## Point defects in crystals that contain tellurium: change in volume per atom and substitution energy

For 8 point defects in crystals that contain tellurium, the change in volume per atom and substitution energy were calculated with rev-vdW-DF2 using VASP, and the results are collected below.

```
crystal     crystal structure                                                                 defect  change in volume (%)  substitution energy (eV)
WMoTe2Se2                P3m1  Sb-doped, +2.25% biaxial strain in the (0001) plane, cell of 24 atoms                  0.99                     3.279
AlGe2SbTe5               P3m1                                              I-doped, cell of 36 atoms                  0.90                    -0.139
CrSiTe3                   R-3                                             Ge-doped, cell of 30 atoms                  0.20                     0.094
CdSiGe2Te5               P3m1                                             Al-doped, cell of 36 atoms                 -0.14                    -0.749
ZrMoTe2Se2               P3m1                                             As-doped, cell of 24 atoms                 -0.48                     1.575
WMoTe2S2                 P3m1                                              N-doped, cell of 24 atoms                 -0.86                     1.684
SnSb2Te2S2                R3m                                             Se-doped, cell of 28 atoms                 -0.87                    -0.112
GeSb2Te3Se                 Pm                                              P-doped, cell of 28 atoms                 -2.13                     1.069
```

Sb-doped WMoTe2Se2 has the largest change in volume per atom in the table, at 0.99 %, and P-doped GeSb2Te3Se the smallest, at -2.13 %. The substitution energy and the change in volume per atom vary largely independently of each other across the table. Defect energies are given for neutral defects, with atoms exchanged with the pure elements.